The table below lists the formation energy, mean nearest-neighbour distance and band gap of 8 crystals that contain selenium, all of which were calculated with PBE in VASP.

```json
[
  {"crystal": "GeSeS (Imma)", "formation energy (eV/atom)": -0.1276, "mean nearest-neighbour distance (Å)": 2.497, "band gap (eV)": 0.000},
  {"crystal": "Fe2SeS (P2_1/m)", "formation energy (eV/atom)": -0.1662, "mean nearest-neighbour distance (Å)": 2.328, "band gap (eV)": 0.000},
  {"crystal": "KNaNbSe2 (P3m1)", "formation energy (eV/atom)": -0.6492, "mean nearest-neighbour distance (Å)": 2.832, "band gap (eV)": 0.000},
  {"crystal": "TaPbSe2 (P-6m2)", "formation energy (eV/atom)": -0.6560, "mean nearest-neighbour distance (Å)": 2.730, "band gap (eV)": 0.000},
  {"crystal": "Zn4BeSe5 (I-4m2)", "formation energy (eV/atom)": -0.7039, "mean nearest-neighbour distance (Å)": 2.421, "band gap (eV)": 1.511},
  {"crystal": "Zn2SeS (Ima2)", "formation energy (eV/atom)": -0.7441, "mean nearest-neighbour distance (Å)": 2.392, "band gap (eV)": 1.417},
  {"crystal": "MgGa2Se4 (I-42m)", "formation energy (eV/atom)": -0.7744, "mean nearest-neighbour distance (Å)": 2.483, "band gap (eV)": 1.094},
  {"crystal": "Mg6Te4SeS (C222)", "formation energy (eV/atom)": -1.0026, "mean nearest-neighbour distance (Å)": 2.668, "band gap (eV)": 2.060}
]
```

The band gap and the formation energy broadly move in opposite directions, so that crystals whose band gap is larger usually have a lower formation energy. Not all crystals follow the trend, as Zn4BeSe5 and MgGa2Se4 show. The band gap is larger for Zn4BeSe5 (1.511 eV versus 1.094 eV), but the formation energy of Zn4BeSe5, -0.7039 eV/atom, is higher than that of MgGa2Se4, -0.7744 eV/atom.